The table lists the maximum shift of a host atom, defect formation energy and outward shift of the neighbours of 8 point defects in crystals that contain oxygen, calculated with SevenNet-l3i5+D3(BJ) in SevenNet.

```json
[
  {"crystal": "SrTiO3", "crystal structure": "cubic perovskite", "defect": "Sr vacancy, cell of 39 atoms", "max. shift of a host atom (Å)": 0.079, "defect formation energy (eV)": 8.84, "mean outward shift of neighbours (Å)": 0.08},
  {"crystal": "LaTaSi2O8", "crystal structure": "I-4m2", "defect": "O vacancy (site 1 of 2), cell of 35 atoms", "max. shift of a host atom (Å)": 0.252, "defect formation energy (eV)": 5.32, "mean outward shift of neighbours (Å)": -0.16},
  {"crystal": "Zn3CdO4", "crystal structure": "P3m1", "defect": "Cd vacancy, cell of 31 atoms", "max. shift of a host atom (Å)": 0.239, "defect formation energy (eV)": 4.25, "mean outward shift of neighbours (Å)": 0.05},
  {"crystal": "AlGaO3", "crystal structure": "R-3", "defect": "Al vacancy, cell of 39 atoms", "max. shift of a host atom (Å)": 0.256, "defect formation energy (eV)": 11.99, "mean outward shift of neighbours (Å)": 0.17},
  {"crystal": "CeSO", "crystal structure": "P3m1", "defect": "Ce vacancy (4-fold site), cell of 35 atoms", "max. shift of a host atom (Å)": 2.166, "defect formation energy (eV)": 8.10, "mean outward shift of neighbours (Å)": 0.24},
  {"crystal": "InHO2", "crystal structure": "Pmn2_1", "defect": "In vacancy, cell of 31 atoms", "max. shift of a host atom (Å)": 0.429, "defect formation energy (eV)": 9.25, "mean outward shift of neighbours (Å)": 0.16},
  {"crystal": "Mg2ZrO4", "crystal structure": "Imma", "defect": "Zr vacancy, cell of 27 atoms", "max. shift of a host atom (Å)": 0.265, "defect formation energy (eV)": 15.05, "mean outward shift of neighbours (Å)": 0.21},
  {"crystal": "MgZnO2", "crystal structure": "P-4m2", "defect": "Mg-on-Zn antisite, cell of 32 atoms", "max. shift of a host atom (Å)": 0.023, "defect formation energy (eV)": -2.44, "mean outward shift of neighbours (Å)": -0.02}
]
```

Most crystals with a larger maximum shift of a host atom also show a larger outward shift of the neighbours. The O vacancy in LaTaSi2O8 and the Sr vacancy in SrTiO3 are one exception to this tendency: the O vacancy in LaTaSi2O8 has the larger maximum shift of a host atom (0.252 Å against 0.079 Å), yet its outward shift of the neighbours is smaller (−0.16 Å against 0.08 Å).

All defects are neutral. Their energies refer to atoms exchanged with the pure elements.